Comparing shear moduli across crystals that contain gallium

The following table covers 12 crystals that contain gallium. It shows their calculated shear moduli, obtained with vdW-DF-cx in SIESTA. The mean atomic mass follows from the formula alone. No calculation of the crystal is needed for it.

| crystal | structure | mean atomic mass (u) | shear modulus (GPa) |
|---|---|---|---|
| GaTlSb2 | P-4m2 | 129.41 | 17.4 |
| GaS | NiAs type | 50.89 | 43.3 |
| Ga4SbN3 | P-43m | 55.33 | 39.2 |
| GaS | R-3m | 50.89 | 22.2 |
| AlGa2Sb3 | I-4m2 | 88.62 | 29.2 |
| GaAgTe2 | P-4m2 | 108.20 | 17.1 |
| AgGaS2 | P-4m2 | 60.43 | 17.1 |
| GaAs | zinc blende | 72.32 | 40.0 |
| NaGa2TlTe4 | I422 | 109.65 | 19.0 |
| Ga4AsN3 | P-43m | 49.48 | 66.4 |
| AlGa2As3 | I-4m2 | 65.20 | 39.9 |
| GaAlN2 | P3m1 | 31.18 | 110.2 |

The mean atomic mass and the shear modulus tend to move in opposite directions. A crystal with a higher mean atomic mass usually has a lower shear modulus. GaAs and GaS (R-3m) go against this tendency. GaAs has the higher mean atomic mass of the two (72.32 u and 50.89 u), but its shear modulus of 40.0 GPa is higher than that of GaS (R-3m), which is 22.2 GPa.